# Ionisation energy, electron affinity and band gap of films that contain tellurium

Listed below are the ionisation energy, electron affinity and band gap of 12 films that contain tellurium, as calculated with PBE+D3 in GPAW 26.7.0. All calculations start from structures relaxed beforehand with PBEsol.

| crystal | crystal structure | film | ionisation energy (eV) | electron affinity (eV) | band gap (eV) |
|---|---|---|---|---|---|
| BiSbTe2Se(010) | Cm | 8.5 Å | 4.46 | 4.00 | 0.466 |
| KAlTe2(101) | I4/mcm | 10.7 Å | 4.75 | 2.84 | 1.913 |
| Zn3TeSe2(110) | – | 12 Å, Te at the surface | 5.02 | 3.52 | 1.499 |
| CdTe(110) | zinc blende | 11.5 Å | 5.22 | 3.86 | 1.355 |
| Cd2SnTeSe2(11-20) | P-3m1 | 4.2 Å | 5.25 | 3.85 | 1.404 |
| TeO2(001) | P4_32_12 | 9.3 Å | 5.26 | 2.82 | 2.444 |
| HgZnTe2(11-20) | P3m1 | 6.7 Å | 5.29 | 3.68 | 1.613 |
| Zn2TeS(11-20) | P3m1 | 8.1 Å | 5.46 | 3.44 | 2.021 |
| Zn2TeSe(11-20) | P3m1 | 8.3 Å | 5.50 | 3.50 | 1.995 |
| Cd3TeSeS(010) | Cm | 8.7 Å | 5.62 | 4.09 | 1.528 |
| MgTe(10-10) | P6_3mc | 7.9 Å | 5.77 | 3.78 | 1.997 |
| GeTe2O6(010) | P2_1/c | 6.9 Å | 6.44 | 3.74 | 2.697 |

- GeTe2O6(010) has the largest band gap of all entries (2.697 eV), while BiSbTe2Se(010) has the smallest (0.466 eV).
- In most cases, the crystal with the larger band gap also has the higher ionisation energy.
- TeO2(001) and Cd3TeSeS(010) go against this tendency. With a band gap of 2.444 eV, TeO2(001) is above Cd3TeSeS(010) (1.528 eV), while the ionisation energy of TeO2(001), 5.26 eV, is lower than that of Cd3TeSeS(010), 5.62 eV.
- A further case that runs against the tendency: KAlTe2(101) has a larger band gap than Cd2SnTeSe2(11-20) (1.913 eV and 1.404 eV), and still its ionisation energy is lower, at 4.75 eV compared with 5.25 eV for Cd2SnTeSe2(11-20).
- The mean band gap is 1.378 eV for the 5 crystals that contain selenium and 2.006 eV for all others.